The density of states near the Fermi level and net spin moment per atom of films that contain cobalt as calculated

Below are 12 films that contain cobalt with their density of states near the Fermi level and net spin moment per atom. All values are calculated, with PBE in VASP 6.6.1. All calculations start from structures that I relaxed earlier with PBEsol.

| crystal | crystal structure | film | DOS within 0.2 eV of the Fermi level (states/eV per atom) | net moment per atom (μB) |
|---|---|---|---|---|
| Fe2CoMo(110) | – | 8 Å, Mo at the surface | 1.24 | 1.3 |
| Co3Ni2(0001) | – | 10 Å, Ni at the surface | 1.21 | 1.2 |
| Co2PtSi(001) | – | 9 Å, Si at the surface | 1.09 | 0.6 |
| Fe2Co4Ni(100) | – | 10 Å, Co at the surface | 1.07 | 1.8 |
| MnCoNiPd(110) | – | 8 Å, Co at the surface | 1.03 | 1.6 |
| Co2Cu3Ru(11-20) | – | 7 Å, Ru at the surface | 0.97 | 0.8 |
| CdCoTe2(11-20) | R3m | 6.4 Å | 0.97 | 0.6 |
| FeCo2Pt(001) | – | 9 Å, Fe at the surface | 0.95 | 1.7 |
| CoCu2(100) | C2/m | 18.4 Å | 0.94 | 0.5 |
| NbFeCoSi(110) | F-43m | 6.2 Å | 0.86 | 0.0 |
| ZnCo2Sn(110) | P4/mmm | 8.6 Å | 0.82 | 0.1 |
| Co3PdRu3Si3Ge2(100) | – | 14 Å, Pd at the surface | 0.73 | 0.3 |

No crystal here has a net spin moment per atom above that of Fe2Co4Ni(100) (1.8 μB) or below that of NbFeCoSi(110) (0.0 μB). The net spin moment per atom tends to grow with the density of states near the Fermi level, with some exceptions.

One deviation concerns Co2PtSi(001) and FeCo2Pt(001): with 1.09 states/eV per atom against 0.95 states/eV per atom, Co2PtSi(001) has the higher density of states near the Fermi level, yet its net spin moment per atom, 0.6 μB, is smaller than the 1.7 μB of FeCo2Pt(001). In density of states near the Fermi level, Co2PtSi(001) and Fe2Co4Ni(100) are almost equal, at 1.09 states/eV per atom and 1.07 states/eV per atom. In net spin moment per atom they are not, at 0.6 μB and 1.8 μB.